Worked example: mean nearest-neighbour distance, formation energy and density of crystals of space group Pmm2

The mean nearest-neighbour distance, formation energy and density of 12 crystals of space group Pmm2 were calculated with PBEsol in VASP, and the results are collected in the following table.

| crystal | mean nearest-neighbour distance (Å) | formation energy (eV/atom) | density (g/cm³) |
|---|---|---|---|
| ScAlN2 | 2.088 | -1.632 | 4.21 |
| Ba2TaBiO6 | 2.124 | -2.529 | 7.27 |
| Zr3Ti3C2N4 | 2.172 | -1.583 | 6.32 |
| ZnSiSbP | 2.391 | -0.023 | 4.51 |
| Ga5InAs6 | 2.465 | -0.287 | 5.36 |
| Al4NiRhRu2 | 2.520 | -0.802 | 7.62 |
| W3MoSi7Ge | 2.593 | -0.426 | 9.36 |
| Al2In2Bi3P | 2.620 | 0.009 | 6.24 |
| KScTeS | 2.686 | -1.236 | 2.82 |
| HgPbTeS | 2.747 | -0.197 | 8.14 |
| Hf5Nb | 2.869 | 0.065 | 13.16 |
| MgHf2Ti | 2.982 | 0.152 | 8.85 |

As a rule, though not without exceptions, a larger mean nearest-neighbour distance goes together with a higher formation energy in this table. KScTeS and ZnSiSbP go against this tendency. KScTeS has the larger mean nearest-neighbour distance (2.686 Å against 2.391 Å), yet its formation energy is lower: -1.236 eV/atom against -0.023 eV/atom. The formation energy ranges from -2.529 eV/atom for Ba2TaBiO6 up to 0.152 eV/atom for MgHf2Ti.